Below are formation energy and maximum atomic spin moment for 8 crystals that contain phosphorus. The values were computed with PBEsol, using GPAW 26.7.0. The mean atomic mass is not a calculated result. It follows from the formula.

| crystal | structure | formation energy (eV/atom) | mean atomic mass (u) | max. spin moment of an atom (μB) |
|---|---|---|---|---|
| Li4Mn4As3P | P4mm | -0.49 | 41.94 | 2.75 |
| MnFe3Co4P4 | Pm | -0.65 | 48.51 | 2.42 |
| Sr2Fe4P3Br3 | Amm2 | -0.61 | 60.94 | 2.24 |
| SrMnP2 | P4/nmm | -0.71 | 51.13 | 1.82 |
| VMnAsP | P3m1 | -0.53 | 52.94 | 1.82 |
| FeCoP | Pnma | -0.64 | 48.58 | 1.64 |
| MnCoAs2P2 | P2/m | -0.41 | 54.28 | 0.55 |
| VCo4W3P4 | Pm | -0.64 | 80.17 | 0.24 |

The table shows a tendency toward a lower mean atomic mass in crystals with a larger maximum atomic spin moment. One exception: Sr2Fe4P3Br3, with maximum atomic spin moment 2.24 μB, has a mean atomic mass of 60.94 u, while FeCoP, with maximum atomic spin moment 1.64 μB, has 48.58 u. So Sr2Fe4P3Br3 has the larger maximum atomic spin moment but its mean atomic mass is higher. Not all of these crystals are known to be makeable. Calculations of this kind cannot show this, and some exist only on paper.